## Calculated densities of states near the Fermi level of crystals that contain copper

For 11 crystals that contain copper, the densities of states near the Fermi level were calculated with TPSS in VASP, and the results are collected in the table. The geometries come from an earlier relaxation with PBE. Unlike the other columns, the mean atomic mass is not calculated but taken from the formula of each crystal.

| crystal | structure | mean atomic mass (u) | DOS within 0.2 eV of the Fermi level (states/eV per atom) |
|---|---|---|---|
| TaAl2Cu | I4/mmm | 74.6 | 1.08 |
| RbInCuN2 | P-4m2 | 58.4 | 0.90 |
| Cu5Ir | R-3m | 85.0 | 0.62 |
| Cu2AuAsTe4 | P-42m | 113.7 | 0.56 |
| Ni3Cu3Sn2 | Pmm2 | 75.5 | 0.53 |
| Cu5Pt | R-3m | 85.5 | 0.43 |
| NiCu7 | Cmmm | 62.9 | 0.37 |
| KInCuS3 | Imm2 | 52.3 | 0.33 |
| AlCu | R-3m | 45.3 | 0.33 |
| Cu2PbP2Cl2 | Fmm2 | 66.7 | 0.33 |
| Cu3Ag2PdSn2 | Pm | 93.8 | 0.31 |

The density of states near the Fermi level ranges from 0.31 states/eV per atom for Cu3Ag2PdSn2 to 1.08 states/eV per atom for TaAl2Cu. Knowing the density of states near the Fermi level of a crystal in this table says little about its mean atomic mass.